For 12 films that contain indium I calculated density of states near the Fermi level, surface energy and work function with PBEsol. The runs were done in the unnamed code, and the results are in the table.

```
crystal          crystal structure    film  DOS within 0.2 eV of the Fermi level (states/eV per atom)  surface energy (J/m²)  work function (eV)
GaInTe2(11-20)                R-3m   8.5 Å                                                       0.37                   0.30               4.619
GaIn(110)                CsCl type   7.5 Å                                                       0.47                   0.45               4.099
InAu3BiSb(100)              P2_1/m  14.8 Å                                                       0.40                   0.52               4.224
InBSbN(11-20)                  R3m   5.4 Å                                                       0.31                   0.66               4.529
Sc6In2O(111)                 Fm-3m  20.5 Å                                                       1.15                   1.38               3.901
InBiSbAs(11-20)                R3m   4.1 Å                                                       0.36                   0.30               4.225
MnInCu4(10-10)              P6_3mc   8.4 Å                                                       0.43                   1.50               4.496
La2InNi2(100)               P4/mbm   7.5 Å                                                       0.72                   1.19               2.664
GaInSb2(010)                    Cm  11.3 Å                                                       0.35                   0.38               4.398
InPb4Te5(110)               I4/mmm  12.8 Å                                                       0.16                   0.22               4.212
In2CuAu3(110)                 P4mm  10.0 Å                                                       0.34                   0.58               4.666
In2Ag(100)                  I4/mcm  13.6 Å                                                       0.44                   0.76               4.069
```

- Sorting by density of states near the Fermi level roughly reverses the order by work function, with a higher density of states near the Fermi level usually meaning a smaller work function.
- The tendency breaks for GaInTe2(11-20) and InPb4Te5(110). Although the density of states near the Fermi level of GaInTe2(11-20) (0.37 states/eV per atom) is higher than that of InPb4Te5(110) (0.16 states/eV per atom), the work function of GaInTe2(11-20) (4.619 eV) is larger than that of InPb4Te5(110) (4.212 eV).
- Of all entries, In2CuAu3(110) has the largest work function, at 4.666 eV. La2InNi2(100) has the smallest, at 2.664 eV.